For 13 films with (110) faces that contain rhodium, we calculated the surface energy and mean nearest-neighbour distance with PBEsol in VASP 6.6.1, and the results are gathered in the table below.

| crystal | crystal structure | film | surface energy (J/m²) | mean nearest-neighbour distance (Å) |
|---|---|---|---|---|
| Co4Rh(110) | I4/m | 4.0 Å | 2.94 | 2.35 |
| Rh(110) | fcc | 6.7 Å | 2.84 | 2.57 |
| Hf2VRh(110) | P4/mmm | 4.5 Å | 1.95 | 2.57 |
| RhPb(110) | CsCl type | 11.7 Å | 0.47 | 2.79 |
| RhO2(110) | rutile | 9.5 Å | 1.41 | 1.93 |
| NbRh(110) | P4/mmm | 8.0 Å | 2.79 | 2.71 |
| InRh(110) | CsCl type | 13.5 Å | 1.23 | 2.72 |
| Al2RhIr(110) | P4/mmm | 10.5 Å | 2.10 | 2.53 |
| MnRh2Ge(110) | Heusler | 6.4 Å | 1.66 | 2.53 |
| FeRh(110) | CsCl type | 12.6 Å | 2.23 | 2.54 |
| Ga2RhRu(110) | Heusler | 4.2 Å | 2.06 | 2.58 |
| PtRh(110) | P4/mmm | 7.7 Å | 2.49 | 2.67 |
| PdRh(110) | P4/mmm | 7.7 Å | 2.30 | 2.64 |

For the surface energy, the two extremes are Co4Rh(110), at 2.94 J/m², and RhPb(110), at 0.47 J/m². For this set of crystals, the mean nearest-neighbour distance and the surface energy vary without any clear link between them.